Using SIESTA with PBEsol, the change in volume per atom and distance to the site's neighbours were calculated for 9 point defects in crystals that contain selenium, and the results are collected in the table below.

| crystal | crystal structure | defect | change in volume (%) | mean distance to neighbours (Å) |
|---|---|---|---|---|
| Cs2CdSe2O6 | R-3m | Zn-doped, cell of 44 atoms | -1.8 | 2.17 |
| Cu2ZnSnSe4 | I-42m | Si-doped, cell of 32 atoms | -2.3 | 2.36 |
| CdHgSeS | R3m | 25% Cu | -5.1 | 2.37 |
| CuSe2 | Pnnm | 12.5% S | -2.2 | 2.38 |
| PbSe | rock salt | Mo-doped, cell of 32 atoms | -1.7 | 2.69 |
| Cd2TeSe | P-4m2 | 25% Sb | -0.5 | 2.76 |
| Zn2SeS | R3m | Sb-doped, cell of 28 atoms | 3.4 | 2.79 |
| BaTeSe | Cc | 12.5% Cl | -1.7 | 3.02 |
| PbSe2 | I4/mcm | Bi-doped, cell of 24 atoms | -0.2 | 3.11 |

There is a general tendency for the change in volume per atom and the distance to the site's neighbours to rise together, so a larger change in volume per atom usually comes with a larger distance to the site's neighbours. An exception is Zn-doped Cs2CdSe2O6: its change in volume per atom is larger than that of CdHgSeS with 25% Cu (-1.8 % against -5.1 %), yet its distance to the site's neighbours is smaller (2.17 Å against 2.37 Å). Among these crystals, the change in volume per atom is largest for Sb-doped Zn2SeS (3.4 %) and smallest for CdHgSeS with 25% Cu (-5.1 %).